The table below gives the band gap and effective hole mass for 11 crystals of three elements. All values were obtained from HISS calculations carried out in the unnamed plane-wave code. All calculations were performed on structures that had previously been relaxed with HSE06.

| crystal | structure | band gap (eV) | hole mass (mₑ) |
|---|---|---|---|
| In2GeTe | I-42d | 0.656 | 0.1 |
| In4AsP3 | P3m1 | 1.407 | 0.2 |
| Ba2HfSe4 | I4/mmm | 1.474 | 0.7 |
| Sr2MgSb2 | Cmc2_1 | 1.624 | 0.5 |
| MgHgTe2 | I-42d | 1.897 | 0.3 |
| PbTiO3 | P4mm | 3.806 | 0.5 |
| Ba3MoO6 | C2/m | 3.983 | 1.7 |
| LuAlO3 | cubic perovskite | 5.496 | 0.7 |
| LaAlO3 | cubic perovskite | 5.646 | 0.8 |
| MgTiO3 | R3c | 5.974 | 2.2 |
| SrCa4O5 | C2/m | 6.014 | 0.9 |

With a band gap of 6.014 eV, SrCa4O5 stands at the upper end of the range, while In2GeTe, at 0.656 eV, marks the lower end. A larger band gap is, for most of the crystals, accompanied by a larger effective hole mass.

This trend is not without exceptions. MgHgTe2 has a larger band gap than Ba2HfSe4 (1.897 eV against 1.474 eV), yet its effective hole mass is smaller (0.3 mₑ against 0.7 mₑ). The same kind of exception also holds for LaAlO3 and Ba3MoO6, where the band gap of LaAlO3 (5.646 eV) is larger than that of Ba3MoO6 (3.983 eV), although the effective hole mass of LaAlO3 (0.8 mₑ) is smaller than the 1.7 mₑ of Ba3MoO6. Although the band gap is almost identical for MgTiO3 (5.974 eV) and SrCa4O5 (6.014 eV), the effective hole mass differs markedly, at 2.2 mₑ and 0.9 mₑ, respectively.